# Crystals that contain yttrium and their minimum direct gap and effective electron mass

For 7 crystals that contain yttrium, the minimum direct gap and effective electron mass given below were obtained from LDA calculations carried out in FLEUR MaX-R8.1. Prior to these calculations, all structures were relaxed with r2SCAN. The mean atomic mass is included for reference. It is derived from the formula rather than from the calculations.

```
crystal    structure  minimum direct gap (eV)  electron mass (mₑ)  mean atomic mass (u)
YIn2N3          C2/c                     1.02               0.134                  60.1
YGaN2           P3m1                     1.05               0.137                  46.7
YSc2InN4      I4/mmm                     0.60               0.307                  43.7
YTlSe2        I4/mcm                     1.41               0.355                 112.8
LiYRhSb        F-43m                     1.04               0.374                  80.1
LiYO2       P6_3/mmc                     3.30               0.492                  32.0
La2YAl3O9      P-3m1                     3.41               0.516                  39.4
```

Effective electron mass and minimum direct gap are positively correlated in this set: crystals whose effective electron mass is larger mostly have a larger minimum direct gap. One exception concerns YSc2InN4 and YIn2N3. The effective electron mass is larger for YSc2InN4 (0.307 mₑ) than for YIn2N3 (0.134 mₑ), whereas the minimum direct gap is smaller for YSc2InN4 (0.60 eV) than for YIn2N3 (1.02 eV). Averaged over the 3 crystals that contain nitrogen, the minimum direct gap is 0.89 eV. For the remaining crystals the mean is 2.29 eV. No crystal in the table exceeds the minimum direct gap of La2YAl3O9 (3.41 eV), and none falls below that of YSc2InN4 (0.60 eV).